Below are the substitution energy, change in volume per atom, density of states near the Fermi level and distance to the site's neighbours of 8 point defects in crystals that contain silicon. The values are results of PBEsol calculations carried out with VASP 6.6.1.

```json
[
  {"crystal": "SiC", "crystal structure": "Pmm2", "defect": "B-doped, cell of 48 atoms", "substitution energy (eV)": -1.87, "change in volume (%)": 0.56, "DOS within 0.4 eV of the Fermi level (states/eV per atom)": 0.132, "mean distance to neighbours (Å)": 1.693},
  {"crystal": "Si4GeC3", "crystal structure": "Amm2", "defect": "P-doped, cell of 32 atoms", "substitution energy (eV)": -1.50, "change in volume (%)": -1.23, "DOS within 0.4 eV of the Fermi level (states/eV per atom)": 0.134, "mean distance to neighbours (Å)": 2.175},
  {"crystal": "CoNiSi4", "crystal structure": "Pmmn", "defect": "Fe-doped, cell of 24 atoms", "substitution energy (eV)": 0.35, "change in volume (%)": 0.19, "DOS within 0.4 eV of the Fermi level (states/eV per atom)": 0.241, "mean distance to neighbours (Å)": 2.292},
  {"crystal": "TiNiSi4", "crystal structure": "P4/mmm", "defect": "Co-doped, cell of 24 atoms", "substitution energy (eV)": -0.14, "change in volume (%)": -0.13, "DOS within 0.4 eV of the Fermi level (states/eV per atom)": 0.353, "mean distance to neighbours (Å)": 2.315},
  {"crystal": "NiCuSi", "crystal structure": "half-Heusler", "defect": "Au-doped, cell of 24 atoms", "substitution energy (eV)": 0.34, "change in volume (%)": 2.20, "DOS within 0.4 eV of the Fermi level (states/eV per atom)": 0.474, "mean distance to neighbours (Å)": 2.423},
  {"crystal": "Ti5Si3", "crystal structure": "P6_3/mcm", "defect": "Ge-doped, cell of 32 atoms", "substitution energy (eV)": 0.17, "change in volume (%)": 0.35, "DOS within 0.4 eV of the Fermi level (states/eV per atom)": 0.693, "mean distance to neighbours (Å)": 2.719},
  {"crystal": "AlMoSi", "crystal structure": "P3_212", "defect": "In-doped, cell of 27 atoms", "substitution energy (eV)": 1.74, "change in volume (%)": 1.79, "DOS within 0.4 eV of the Fermi level (states/eV per atom)": 0.450, "mean distance to neighbours (Å)": 2.742},
  {"crystal": "SrSi2", "crystal structure": "I4_1/amd", "defect": "K-doped, cell of 30 atoms", "substitution energy (eV)": 1.90, "change in volume (%)": 0.33, "DOS within 0.4 eV of the Fermi level (states/eV per atom)": 0.317, "mean distance to neighbours (Å)": 3.286}
]
```

For most crystals in the table, a higher substitution energy corresponds to a larger distance to the site's neighbours. The trend is broken by Fe-doped CoNiSi4 and Ge-doped Ti5Si3. With 0.35 eV, Fe-doped CoNiSi4 has a higher substitution energy than Ge-doped Ti5Si3 with 0.17 eV, but the distance to the site's neighbours of Fe-doped CoNiSi4 (2.292 Å) is smaller than that of Ge-doped Ti5Si3 (2.719 Å). With 1.90 eV, K-doped SrSi2 has the highest substitution energy in the table, while B-doped SiC has the lowest, -1.87 eV.

The energies listed are for neutral defects, where atoms are exchanged with the pure elements.